## Sheets that contain sulfur compared by electron affinity, band gap, mean nearest-neighbour distance and ionisation energy

Below are electron affinity, band gap, mean nearest-neighbour distance and ionisation energy of 8 sheets that contain sulfur. None of the values is measured. They were computed in VASP with LDA.

| crystal | form | electron affinity (eV) | band gap (eV) | mean nearest-neighbour distance (Å) | ionisation energy (eV) |
|---|---|---|---|---|---|
| Sb4Te3S3 | single layer | 4.61 | 0.58 | 2.672 | 5.196 |
| Sb2TeS2 | single layer | 4.69 | 0.62 | 2.657 | 5.311 |
| MnSnP2S6 | single layer | 4.72 | 0.65 | 2.167 | 5.367 |
| Mo2TeS3 | single layer | 4.06 | 1.47 | 2.425 | 5.529 |
| PtSnSe2S2 | single layer | 4.92 | 0.66 | 2.452 | 5.577 |
| ZrS2 | parallel, S over S | 5.64 | 0.84 | 2.535 | 6.474 |
| PtS2 | single layer | 4.76 | 1.76 | 2.366 | 6.521 |
| BiSBr | single layer | 5.22 | 1.55 | 2.807 | 6.769 |

The band gap and the ionisation energy tend to rise together. Crystals with a larger band gap mostly have a higher ionisation energy. Mo2TeS3 and PtSnSe2S2 form an exception. Mo2TeS3 has a larger band gap (1.47 eV against 0.66 eV). Its ionisation energy is lower all the same (5.529 eV against 5.577 eV).

At the top of the ionisation energy range is BiSBr, with 6.769 eV. At the bottom is Sb4Te3S3, with 5.196 eV. A mean ionisation energy of 5.345 eV holds for the 3 crystals that contain tellurium. The remaining ones average 6.142 eV.